### Formation energies of crystals that contain thallium from calculation

The following table gives formation energies for 15 crystals that contain thallium. The values were obtained with PBEsol, as implemented in VASP 6.6.1. Only the chemical formula is needed for the mean atomic mass, so it is not a result of the calculations.

| crystal | structure | mean atomic mass (u) | formation energy (eV/atom) |
|---|---|---|---|
| TlSb2 | P6/mmm | 149 | 0.045 |
| TlGeI2Br | Cm | 122 | -0.625 |
| MgTlCl3 | P6_3/mmc | 67 | -1.533 |
| Tl4TeSeC2 | R3m | 131 | 0.862 |
| NbAlTlAs2 | P-4m2 | 95 | -0.053 |
| TlCuI3 | P6_3/mmc | 130 | -0.405 |
| Tl6I3N | Fm-3m | 162 | 0.047 |
| Cs2TlWF6 | Fm-3m | 77 | -2.137 |
| Tl3SeO4F | I4/mcm | 86 | -1.020 |
| Ga3TlS4 | I422 | 68 | -0.540 |
| TlAgHg2Te4 | I-42m | 153 | -0.105 |
| LaTl2 | P6_3/mmc | 183 | -0.376 |
| K2Li3TlI3Br3 | Cm | 77 | -1.435 |
| Tl8Te2SeC4S | R3m | 128 | 0.859 |
| NaTl | Fd-3m | 114 | -0.129 |

Crystals with a higher formation energy mostly have a higher mean atomic mass as well. Tl8Te2SeC4S and LaTl2 run against this tendency. The formation energy is 0.859 eV/atom for Tl8Te2SeC4S and -0.376 eV/atom for LaTl2, but the mean atomic mass of Tl8Te2SeC4S, 128 u, is lower than that of LaTl2, 183 u.

TlCuI3 and NbAlTlAs2 form another exception. Although NbAlTlAs2 has the higher formation energy of the two, at -0.053 eV/atom compared with -0.405 eV/atom, its mean atomic mass of 95 u is lower than the 130 u of TlCuI3. The 3 crystals that contain tellurium have a mean formation energy of 0.539 eV/atom. For the others, the mean is -0.680 eV/atom.